This page gives calculated minimum direct gap, mean nearest-neighbour distance and ionisation energy for 8 films with (010) faces. The calculations were done in the unnamed code at the PBEsol level.

| crystal | crystal structure | film | minimum direct gap (eV) | mean nearest-neighbour distance (Å) | ionisation energy (eV) |
|---|---|---|---|---|---|
| PbO2(010) | Pbcn | 14.8 Å | 0.3 | 2.13 | 7.309 |
| ZnBe2CdTe3Se(010) | Cm | 8.2 Å | 2.2 | 2.37 | 5.534 |
| GaIn3P4(010) | Cm | 4.1 Å | 2.0 | 2.40 | 5.446 |
| MgZnO2(010) | Pmc2_1 | 5.6 Å | 2.1 | 1.89 | 5.441 |
| Al2GaAsP2(010) | Imm2 | 5.9 Å | 0.6 | 2.37 | 5.418 |
| Al3InAs4(010) | Cm | 10.2 Å | 1.6 | 2.46 | 5.317 |
| Sc2Ge2Te4Se(010) | Cm | 11.5 Å | 1.1 | 2.71 | 4.893 |
| Pb3SeS2(010) | Immm | 6.0 Å | 1.4 | 2.71 | 4.403 |

On the whole, the mean nearest-neighbour distance and the ionisation energy move in opposite directions: a larger mean nearest-neighbour distance tends to come with a lower ionisation energy. ZnBe2CdTe3Se(010) and MgZnO2(010) go the other way. Although the mean nearest-neighbour distance of ZnBe2CdTe3Se(010) (2.37 Å) is larger than that of MgZnO2(010) (1.89 Å), the ionisation energy of ZnBe2CdTe3Se(010) (5.534 eV) is higher than that of MgZnO2(010) (5.441 eV).